The band gap, work function, surface energy and mean nearest-neighbour distance of 10 films that contain zinc were computed with LDA. VASP was used for all runs, and the table shows the results.

```
crystal          crystal structure    film  band gap (eV)  work function (eV)  surface energy (J/m²)  mean nearest-neighbour distance (Å)
MgZnO2(010)                   Cmmm   7.7 Å            0.0               5.265                  3.474                                1.883
Mg2ZnO3(10-10)               P-3m1   7.7 Å            0.0               4.271                  2.969                                1.941
ZnGaNiBi(11-20)               P3m1   4.1 Å            0.0               4.526                  0.864                                2.375
ZnCu3(11-20)                  R-3m   3.8 Å            0.0               4.371                  1.855                                2.413
MnZn2Ni(110)                P4/mmm   3.7 Å            0.0               4.704                  2.020                                2.422
ZnCu(11-20)                   R-3m   5.2 Å            0.0               4.615                  1.576                                2.440
ZnAl4Pt(100)                  I422  12.3 Å            0.0               4.441                  1.319                                2.529
ZnPd(11-20)                   R-3m   7.1 Å            0.0               4.738                  1.686                                2.530
ZnSnSb2(110)                 I-42d   8.8 Å            0.0               4.659                  0.626                                2.642
TmZn(110)                CsCl type   4.9 Å            0.0               3.376                  1.116                                2.857
```

Crystals with a higher surface energy mostly have a smaller mean nearest-neighbour distance. Compare ZnPd(11-20) with ZnGaNiBi(11-20). The surface energy is 1.686 J/m² for ZnPd(11-20) and 0.864 J/m² for ZnGaNiBi(11-20). The mean nearest-neighbour distance is 2.530 Å for ZnPd(11-20) and 2.375 Å for ZnGaNiBi(11-20), so it is larger for the crystal with the higher surface energy.